**Point defects in crystals that contain phosphorus and their change in volume per atom and maximum gap near the Fermi level**

This table covers 17 point defects in crystals that contain phosphorus. For each, it gives the change in volume per atom and maximum gap near the Fermi level. We calculated them with r2SCAN+D3(BJ)-ATM in the unnamed plane-wave code.

| crystal | crystal structure | defect | change in volume (%) | max. gap near the Fermi level (eV) |
|---|---|---|---|---|
| BeSnAsP | Cc | Al-doped, cell of 32 atoms | 1.8 | 0.968 |
| Zn2Si2As3P | C2 | Ga-doped, cell of 48 atoms | 0.4 | 1.400 |
| NaZnP | P4/nmm | Cu-doped, +3% biaxial strain in the (001) plane, cell of 24 atoms | -0.3 | 0.721 |
| Ga4AsP3 | Amm2 | Ge-doped, cell of 32 atoms | 0.4 | 1.329 |
| Ba3BPO3 | P6_3/mmc | Si-doped, cell of 48 atoms | 0.4 | 1.325 |
| Mg2PN3 | Cmc2_1 | As-doped, cell of 36 atoms | 6.3 | 3.198 |
| Al2GaAs2P | Cm | Se-doped, cell of 36 atoms | 0.5 | 1.736 |
| Al2InAsP2 | P3m1 | Se-doped, cell of 54 atoms | 0.0 | 1.666 |
| GaInAsP | Cm | 16.7% Si | 0.5 | 0.885 |
| Li3P | P6_3/mmc | 5.56% Ge, +2% biaxial strain in the (0001) plane | 0.5 | 0.776 |
| RuPSe | P2_1/c | 8.33% Te | 2.3 | 0.230 |
| Al5Ga3AsP7 | R3m | Zn-doped, cell of 48 atoms | -0.1 | 1.513 |
| Zn2PN3 | Cmc2_1 | Sn-doped, cell of 36 atoms | 4.0 | 2.627 |
| Ba2MgP2 | Ibam | O-doped, cell of 30 atoms | -2.8 | 0.963 |
| AlGaInP3 | C222_1 | Zn-doped, cell of 24 atoms | -0.2 | 1.798 |
| BP | wurtzite | Sb-doped, cell of 72 atoms | 1.3 | 1.120 |
| GaAlP2 | P-4m2 | Si-doped, cell of 32 atoms | -0.9 | 1.796 |

We find no clear link between the maximum gap near the Fermi level and the change in volume per atom here. Compare Al-doped BeSnAsP and O-doped Ba2MgP2. Their maximum gap near the Fermi level is almost equal, at 0.968 eV and 0.963 eV. Their change in volume per atom differs, at 1.8 % and -2.8 %.